### Calculated mean nearest-neighbour distance and minimum direct gap for crystals of four elements

I ran rSCAN calculations in GPAW for 11 crystals of four elements, and the table collects the resulting mean nearest-neighbour distance and minimum direct gap. The mean atomic mass column comes from the chemical formula alone, not from the calculations.

```
crystal	structure	mean atomic mass (u)	mean nearest-neighbour distance (Å)	minimum direct gap (eV)
AlPbS2F	P4/mmm	63.46	2.33	1.1
LuYSi2O7	C2	39.28	1.74	5.4
SrAl2B2O7	R32	22.93	1.55	5.3
SrLi4TeC	R3m	36.43	2.44	0.6
YInSi2O7	C2	33.81	1.73	4.4
InBSbP	P3m1	69.59	2.21	0.7
BaZrAl2O6	I-42m	37.85	2.02	3.4
Al2GaInN4	P3m1	36.82	1.93	1.7
Cd4SiSnO8	F-43m	51.74	1.94	1.2
Zn3TeSeS	P3m1	72.46	2.42	0.9
SrTiAl2O6	R32	28.54	1.91	2.2
```

- Of all the entries, LuYSi2O7 comes out with the largest minimum direct gap (5.4 eV) and SrLi4TeC with the smallest (0.6 eV).
- Crystals with a larger minimum direct gap tend to have a smaller mean nearest-neighbour distance, though this is a tendency rather than a strict rule.
- An example that does not fit is BaZrAl2O6 against Al2GaInN4: 3.4 eV against 1.7 eV in minimum direct gap, but 2.02 Å against 1.93 Å in mean nearest-neighbour distance, so the mean nearest-neighbour distance of BaZrAl2O6 is larger.
- If you take only the 6 crystals that contain oxygen, their mean minimum direct gap is 3.6 eV. For the others it is 1.0 eV.